Using rev-vdW-DF2 in CP2K, Young's modulus, elastic constant C12 and elastic constant C44 were calculated for 7 crystals of space group P6_3/mmc, and the table gives the results. The mean atomic mass is not a result of the calculations but follows directly from the formula.

| crystal | Young's modulus (GPa) | C12 (GPa) | mean atomic mass (u) | C44 (GPa) |
|---|---|---|---|---|
| C | 1114.30 | 93.34 | 12.01 | 476 |
| WO2 | 175.47 | 178.46 | 71.95 | 15 |
| MoS2 | 96.40 | 56.63 | 53.36 | 16 |
| MoTe2 | 67.63 | 32.37 | 117.05 | 17 |
| InS | 40.70 | 24.02 | 73.44 | 10 |
| InSe | 34.07 | 19.67 | 96.90 | 8 |
| InTe | 29.91 | 15.56 | 121.21 | 7 |

On the whole, the crystals with a higher elastic constant C12 are also those with a higher Young's modulus, with some exceptions. Against the trend, the Young's modulus of WO2 (175.47 GPa) is lower than that of C (1114.30 GPa), even though the elastic constant C12 of WO2 is higher, 178.46 GPa against 93.34 GPa.